Calculated elastic constant C11 and volume per atom for crystals of two elements

This entry holds the elastic constant C11 and volume per atom of 15 crystals of two elements, as calculated with r2SCAN in the unnamed plane-wave code. The mean atomic mass is not a calculated result. It follows directly from the formula.

| crystal | structure | C11 (GPa) | mean atomic mass (u) | volume per atom (Å³) |
|---|---|---|---|---|
| ZrRu | CsCl type | 362.1 | 96 | 17.32 |
| Cu2Pt | antifluorite | 137.8 | 107 | 15.74 |
| AlPd | CsCl type | 210.9 | 67 | 14.21 |
| YMg | CsCl type | 60.5 | 57 | 27.76 |
| RuSi | CsCl type | 549.6 | 65 | 12.35 |
| LaN | wurtzite | 130.7 | 76 | 21.91 |
| CuO | P4_2/mmc | 228.2 | 40 | 10.73 |
| LuMg3 | Cu3Au type | 44.4 | 62 | 24.20 |
| ScSe | NiAs type | 133.2 | 62 | 20.65 |
| SnO2 | P3_221 | 16.6 | 50 | 16.73 |
| GaNi | CsCl type | 199.1 | 64 | 11.92 |
| GePb | wurtzite | 76.1 | 140 | 31.84 |
| Ru8W | I4/mmm | 607.3 | 110 | 13.82 |
| Na3P | ReO3 type | 41.8 | 25 | 41.26 |
| SiC4 | R-3m | 661.4 | 15 | 7.58 |

On the whole, the volume per atom falls as the elastic constant C11 rises: where the elastic constant C11 is higher, the volume per atom is mostly smaller. GePb and SnO2 go against this tendency. GePb has the higher elastic constant C11 (76.1 GPa against 16.6 GPa), yet its volume per atom is larger (31.84 Å³ against 16.73 Å³). SiC4 has the highest elastic constant C11 here, at 661.4 GPa, and SnO2 the lowest, at 16.6 GPa.